### Comparing minimum direct gap and effective hole mass across crystals of space group Cm that contain sulfur

For 10 crystals of space group Cm that contain sulfur, we worked out the minimum direct gap and effective hole mass. The method was PBE+D3(BJ), and the program was VASP 6.6.1. The table shows the values. We did not calculate the mean atomic mass. It comes directly from the formula of each crystal.

```
crystal     mean atomic mass (u)  minimum direct gap (eV)  hole mass (mₑ)
Mo2TeSe2S                     85                      0.9           1.068
NbPS4                         42                      0.6           0.656
ZrHf2SeS5                     76                      0.9           0.642
Hf5Se4S6                      93                      0.6           0.550
Al2SeS                        41                      1.6           0.513
Al6TeSe2S3                    45                      1.4           0.499
Al8Se7S                       50                      1.3           0.445
ZnSnS2                        62                      1.4           0.334
Hf5Se7S3                     103                      0.6           0.322
Hf4Se5S3                     100                      0.4           0.314
```

The mean atomic mass and the minimum direct gap tend to move in opposite directions. A crystal with a higher mean atomic mass usually has a smaller minimum direct gap. ZnSnS2 does not fit the trend when compared with NbPS4. It has the higher mean atomic mass of the two (62 u and 42 u). However, its minimum direct gap is larger (1.4 eV and 0.6 eV). The minimum direct gap is largest for Al2SeS, at 1.6 eV. It is smallest for Hf4Se5S3, at 0.4 eV.